This table gives calculated transverse speed of sound, Poisson's ratio and lattice parameter a for 8 crystals of space group Pm-3m that contain chlorine. All values come from PET-MAD-S 1.6 calculations that we run in UPET.

```
crystal   transverse speed of sound (km/s)  Poisson's ratio  a (Å)
Cu4Br3Cl                             1.305             0.43  5.279
Cs3KCl4                              1.574             0.29  6.866
Ca3AsCl3                             3.247             0.21  5.749
CsK3Cl4                              2.037             0.26  6.535
Li4BrCl3                             2.925             0.24  5.213
Li4Br3Cl                             2.449             0.23  5.387
Ca3PCl3                              3.557             0.21  5.686
Ca3SbCl3                             2.922             0.22  5.945
```

At 6.866 Å, the lattice parameter a of Cs3KCl4 is the largest lattice parameter a in the table. The smallest lattice parameter a belongs to Li4BrCl3, with 5.213 Å. In this table, the transverse speed of sound and the lattice parameter a show no clear relation.